The table below lists the Poisson's ratio, mean nearest-neighbour distance and elastic constant C12 of 6 crystals of space group Pa-3, all calculated with PET-OMAD-S in UPET 0.3.1.

| crystal | Poisson's ratio | mean nearest-neighbour distance (Å) | C12 (GPa) |
|---|---|---|---|
| RuS2 | 0.218 | 2.2424 | 60.05 |
| SiP2 | 0.244 | 2.2321 | 70.33 |
| RhTe2 | 0.310 | 2.6603 | 73.23 |
| SnO2 | 0.286 | 2.0871 | 141.86 |
| GeO2 | 0.256 | 1.9247 | 161.06 |
| SiO2 | 0.226 | 1.8205 | 172.55 |

As a rule, a higher elastic constant C12 goes along with a smaller mean nearest-neighbour distance in this table, though it doesn't hold for every pair. A case that breaks the pattern is RhTe2. Its elastic constant C12 is higher than that of RuS2 (73.23 GPa vs. 60.05 GPa), and still its mean nearest-neighbour distance is larger, 2.6603 Å against 2.2424 Å for RuS2. For SiO2 1.8205 Å, GeO2 1.9247 Å, SnO2 2.0871 Å, where only one element is replaced by the next one down its group, the mean nearest-neighbour distance increases steadily.